Calculated volume per atom and shear modulus of crystals that contain tungsten

For 7 crystals that contain tungsten, volume per atom and shear modulus were computed at the AM05 level using VASP 6.6.1 and are summarized in the table. Unlike the other columns, the mean atomic mass follows from the chemical formula rather than from calculation.

| crystal | structure | volume per atom (Å³) | shear modulus (GPa) | mean atomic mass (u) |
|---|---|---|---|---|
| NbW3 | Fm-3m | 15.98 | 129.0 | 161 |
| WMo | CsCl type | 15.46 | 145.3 | 140 |
| WMo | Cmmm | 15.46 | 142.4 | 140 |
| WSe3 | ReO3 type | 29.21 | 31.3 | 105 |
| W2MoSi6 | C222 | 13.17 | 165.9 | 70 |
| WS3 | ReO3 type | 24.94 | 43.8 | 70 |
| WO3 | ReO3 type | 13.81 | 130.9 | 58 |

A higher shear modulus is mostly accompanied by a smaller volume per atom. For WMo (CsCl type) and WO3 the trend does not hold: WMo (CsCl type) has the higher shear modulus (145.3 GPa, 130.9 GPa for WO3), and its volume per atom of 15.46 Å³ is larger than the 13.81 Å³ of WO3. Moving down the group, the shear modulus drops without interruption (WO3 130.9 GPa, WS3 43.8 GPa, WSe3 31.3 GPa). Averaged over the 3 crystals that contain molybdenum, the shear modulus is 151.2 GPa. The other crystals average 83.8 GPa.